For 16 crystals that contain zinc, the table gives the minimum optical phonon frequency and maximum zone-centre phonon frequency without LO shift calculated with PET-OMAD-S in UPET 0.3.1.

| crystal | structure | min. optical phonon at Γ (cm⁻¹) | max. phonon at Γ, no LO shift (cm⁻¹) |
|---|---|---|---|
| KLiZnTe2 | I-4m2 | 70 | 341.22 |
| ZnCuAgSnS4 | I-4 | 54 | 325.76 |
| Zn6As3P | R-3m | −69 | 262.08 |
| Lu2Zn3In3 | Pmm2 | 51 | 159.89 |
| ZnCuW2O8 | P2 | 88 | 842.98 |
| SrZnPdSi2 | I-4m2 | 92 | 362.56 |
| ZnCd3TeSe3 | P3m1 | 26 | 215.66 |
| Ca3Zn2CdSe3S3 | P31m | 43 | 312.98 |
| Zn6Te2SeS3 | P3m1 | 27 | 320.17 |
| Zn2GeSnO6 | R3 | 115 | 689.47 |
| Ca2ZnP2 | I4/mmm | 70 | 422.59 |
| ScZnAlO4 | R3m | 105 | 684.95 |
| ZnIn2SnN4 | Pm | 78 | 605.84 |
| Zn5Te3Se2 | Cm | 48 | 213.78 |
| Zn3Cd3SeS5 | Cm | 40 | 321.19 |
| Zn2Sn2TeSe3 | P4/mmm | −71 | 165.67 |

Where the maximum zone-centre phonon frequency without LO shift is higher, the minimum optical phonon frequency tends to be higher too. Zn6As3P and Lu2Zn3In3 go against this tendency. The maximum zone-centre phonon frequency without LO shift of Zn6As3P is higher (262.08 cm⁻¹ against 159.89 cm⁻¹), but its minimum optical phonon frequency is lower (−69 cm⁻¹ against 51 cm⁻¹). The 3 crystals that contain oxygen have a mean maximum zone-centre phonon frequency without LO shift of 739.13 cm⁻¹, the others one of 309.95 cm⁻¹. Of all entries, ZnCuW2O8 has the highest maximum zone-centre phonon frequency without LO shift, at 842.98 cm⁻¹, and Lu2Zn3In3 the lowest, at 159.89 cm⁻¹. As is usual for phonon tables, imaginary frequencies appear with a negative sign. A structure with such a frequency is not stable in this form. It remains open from these calculations whether each crystal can be made. Several of them exist only on paper.